Minimum direct gap and effective electron mass of crystals of four elements

For 19 crystals of four elements we computed the minimum direct gap and effective electron mass with PBE in VASP, and the results are collected in the table. The mean atomic mass is included for reference and is simply worked out from the formula of each crystal.

| crystal | structure | mean atomic mass (u) | minimum direct gap (eV) | electron mass (mₑ) |
|---|---|---|---|---|
| Sc2AlIn3N6 | P2/m | 45.45 | 1.0 | 0.121 |
| NaBiSeS | I4_1md | 85.75 | 0.9 | 0.123 |
| ZnHgPb6Te8 | P2/m | 158.12 | 0.5 | 0.137 |
| Ba2SrSn3O9 | Cmmm | 57.49 | 0.9 | 0.147 |
| ScAlGa4N6 | P3m1 | 36.24 | 2.2 | 0.211 |
| Sr3BAsO3 | P6_3/mmc | 49.57 | 2.1 | 0.255 |
| NaAuC2N2 | R-3 | 45.33 | 1.8 | 0.311 |
| SrCuBiO3 | Cmcm | 68.02 | 1.4 | 0.436 |
| Ba3CdP2O | P4/mmm | 86.05 | 0.6 | 0.476 |
| K5PS4Cl2 | Amm2 | 35.47 | 2.9 | 0.501 |
| CaZnPI | R3m | 65.83 | 1.7 | 0.514 |
| ScIn2Cu3O6 | C2/m | 46.77 | 1.3 | 0.536 |
| CaCdSn6S8 | P-42m | 70.08 | 0.5 | 0.542 |
| LiZr2AlO6 | Pmm2 | 31.24 | 2.5 | 0.551 |
| Na2CdSe2O6 | R-3m | 37.48 | 3.8 | 0.617 |
| AuSn2BiO6 | Pmm2 | 73.94 | 0.8 | 0.649 |
| Ca2Hf3PbO9 | P4/mmm | 64.45 | 3.0 | 0.764 |
| Cs2LiYCl6 | Fm-3m | 57.44 | 5.0 | 1.569 |
| Nb4AgBiO12 | P-1 | 48.91 | 2.4 | 3.590 |

If you compare two crystals from the table, the one with the higher mean atomic mass usually has the smaller minimum direct gap. An example that breaks the trend is Ca2Hf3PbO9, which has a higher mean atomic mass than Sc2AlIn3N6 (64.45 u and 45.45 u) but a minimum direct gap that is larger (3.0 eV and 1.0 eV).